Listed below are the change in volume per atom and distance to the site's neighbours of 10 point defects in crystals that contain arsenic, as calculated using PBEsol and the VASP 6.6.1 code.

\begin{tabular}{lrrrr}
\hline
crystal & crystal structure & defect & change in volume (\%) & mean distance to neighbours (Å) \\
\hline
GaAlAs2 & P3m1 & Cd-doped, cell of 36 atoms & 0.93 & 2.594 \\
Nb3As & Pm-3n & 12.5\% Ge & 0.23 & 2.847 \\
AlGaSbAs & Pmm2 & 25\% Se & -1.32 & 2.588 \\
Hg2AsI & R3m & 25\% Se & 1.04 & 2.708 \\
AlIn3As4 & P-43m & Fe-doped, cell of 32 atoms & -1.92 & 2.390 \\
AlGaBiAs & I2\_12\_12\_1 & 12.5\% Si, +2\% biaxial strain in the (001) plane & -0.23 & 2.579 \\
Na2Mn2SbAs & P4mm & 25\% Cu & 8.36 & 2.758 \\
AlGa2As3 & P3m1 & 4.17\% Bi & 1.42 & 2.629 \\
Al5GaAs2P4 & Cm & 25\% C & -8.67 & 2.019 \\
Ga4SbAs2P & P3m1 & C-doped, cell of 32 atoms & -3.47 & 2.072 \\
\hline
\end{tabular}

The change in volume per atom tends to be larger where the distance to the site's neighbours is larger, although the trend is not strict. An exception is Nb3As with 12.5% Ge: its distance to the site's neighbours (2.847 Å) is larger than that of AlGa2As3 with 4.17% Bi (2.629 Å), yet its change in volume per atom (0.23 %) is smaller than that of AlGa2As3 with 4.17% Bi (1.42 %).

The largest distance to the site's neighbours in the table is that of Nb3As with 12.5% Ge, at 2.847 Å, whereas Al5GaAs2P4 with 25% C, at 2.019 Å, has the smallest. The 6 crystals that contain gallium have a mean distance to the site's neighbours of 2.413 Å, compared with 2.676 Å for the remainder.